Calculated shear modulus, volume per atom and maximum zone-centre phonon frequency without LO shift for crystals that contain germanium

The table below lists shear modulus, volume per atom and maximum zone-centre phonon frequency without LO shift for 10 crystals that contain germanium. These are calculated values, obtained with PBE+D3(BJ) using GPAW 26.7.0. The mean atomic mass column comes from the chemical formula alone, not from the calculations.

| crystal | shear modulus (GPa) | volume per atom (Å³) | mean atomic mass (u) | max. phonon at Γ, no LO shift (cm⁻¹) |
|---|---|---|---|---|
| Si4GeC7 (P-6) | 60.04 | 12.98 | 22 | 1148 |
| Ge2CO2 (I-4m2) | 51.02 | 12.26 | 38 | 792 |
| GeSnSe2S2 (P2/m) | 23.03 | 22.57 | 69 | 326 |
| GeSnSe2S2 (Pm) | 22.45 | 22.33 | 69 | 331 |
| GeSeS (C2/m) | 22.09 | 20.80 | 61 | 346 |
| GeSeS (P-3m1) | 21.00 | 20.78 | 61 | 380 |
| NaGe3 (Cu3Au type) | 19.13 | 18.84 | 60 | 235 |
| GeSnSe4 (P-3m1) | 18.68 | 23.41 | 85 | 276 |
| Ge2P2Te (P-3m1) | 12.76 | 22.60 | 67 | 357 |
| ZnGeBr6 (R3) | 9.04 | 27.63 | 77 | 237 |

On the whole, the volume per atom goes down as the shear modulus goes up: where the shear modulus is higher, the volume per atom is usually smaller. GeSnSe2S2 (P2/m) goes against this. Its shear modulus is higher than that of NaGe3 (23.03 GPa against 19.13 GPa), yet its volume per atom is larger (22.57 Å³ against 18.84 Å³). The shear modulus is highest for Si4GeC7, with 60.04 GPa, and lowest for ZnGeBr6, with 9.04 GPa.